We calculated maximum atomic spin moment, substitution energy and distance to the site's neighbours for 14 phosphorus-doped crystals that contain oxygen. The method was HSE06 and the program was the unnamed code. The results are collected in the table below.

| crystal | crystal structure | defect | max. spin moment of an atom (μB) | substitution energy (eV) | mean distance to neighbours (Å) |
|---|---|---|---|---|---|
| YGaO3 | P6_3cm | P-doped, cell of 30 atoms | 0.302 | 7.36 | 2.1659 |
| TiBi2O5 | Cmc2_1 | P-doped, cell of 32 atoms | 0.472 | 5.49 | 2.3792 |
| LiC2O2 | C2/m | P-doped, cell of 50 atoms | 0.125 | 0.90 | 1.5126 |
| MgAl2O4 | Cmcm | P-doped, cell of 70 atoms | 0.408 | 9.75 | 2.2495 |
| AlAgO2 | Pna2_1 | P-doped, cell of 32 atoms | 0.295 | 4.98 | 2.3233 |
| Cd5S4O | I-4m2 | P-doped, cell of 30 atoms | 0.444 | 2.66 | 2.5547 |
| Sr3Ti2O7 | I4/mmm | P-doped, cell of 48 atoms | 0.454 | 7.87 | 2.3434 |
| BaGeB2O6 | R-3 | P-doped, cell of 40 atoms | 0.305 | 6.88 | 1.8846 |
| Ca2SnO4 | Pbam | P-doped, cell of 28 atoms | 0.527 | 6.12 | 2.6049 |
| SrCa4O5 | C2/m | P-doped, cell of 30 atoms | 0.565 | 7.09 | 2.6976 |
| LiNbO3 | R-3 | P-doped, cell of 40 atoms | 0.448 | 6.39 | 2.5976 |
| LiTaO3 | R3c | P-doped, cell of 40 atoms | 0.423 | 7.73 | 2.4269 |
| Sr2TiO4 | I4/mmm | P-doped, cell of 35 atoms | 0.310 | 8.34 | 2.3720 |
| GdTaO4 | C2/c | P-doped, cell of 24 atoms | 6.954 | 7.46 | 2.4419 |

Most crystals with a larger maximum atomic spin moment also have a larger distance to the site's neighbours. This is a tendency, not a strict rule. The tendency does not hold everywhere. Take P-doped TiBi2O5 and P-doped Cd5S4O. The maximum atomic spin moment of P-doped TiBi2O5 is 0.472 μB and that of P-doped Cd5S4O is 0.444 μB, so P-doped TiBi2O5 has the larger maximum atomic spin moment. Even so, the distance to the site's neighbours of P-doped TiBi2O5 is smaller than that of P-doped Cd5S4O, 2.3792 Å compared with 2.5547 Å.

Two points apply to the defects. They are neutral, and their energies are for exchange of atoms with the pure elements.